Crystals that contain dysprosium and their net spin moments per atom

For 6 crystals that contain dysprosium, the net spin moments per atom were calculated with HSE06, using the unnamed code. The results are given in the following table. These calculations were performed on structures relaxed in advance with PBEsol. The mean atomic mass given in the table was not a result of the calculations but followed directly from the chemical formula.

```
crystal                mean atomic mass (u)  net moment per atom (μB)
Dy2TaNbO8 (P2)                         60.6                     0.833
DyRh3C (Pm-3m)                         96.6                     1.031
LiDySe2 (R-3m)                         81.8                     1.250
DyNbO4 (P2/c)                          53.2                     0.833
DyTaO4 (P2/c)                          67.9                     0.833
DyNiSb (half-Heusler)                 114.3                     1.671
```

Crystals with a larger net spin moment per atom generally also had a higher mean atomic mass. A comparison of LiDySe2 and DyRh3C gave a contrary result: LiDySe2 had a larger net spin moment per atom (1.250 μB, against 1.031 μB for DyRh3C), but its mean atomic mass was lower (81.8 u, against 96.6 u). The 3 crystals that contain oxygen had a mean net spin moment per atom of 0.833 μB, against 1.317 μB for the others.